**Crystals of three elements compared by formation energy and mean nearest-neighbour distance**

The following table gives calculated formation energy and mean nearest-neighbour distance for 7 crystals of three elements. The calculations used PET-OMat-S and were carried out in UPET.

```
crystal,structure,formation energy (eV/atom),mean nearest-neighbour distance (Å)
Li2FeCl4,Cmmm,-1.4999,2.50
Pt2GePb,Pmn2_1,-0.3125,2.66
Ge2SeS,R-3m,-0.1995,2.76
Al2InSb3,Imm2,-0.1279,2.72
WSiGe,P4/mmm,-0.0970,2.65
NbWMo2,P2/m,-0.0574,2.76
LiCdN,half-Heusler,-0.0006,2.33
```

There is no clear connection here between formation energy and mean nearest-neighbour distance.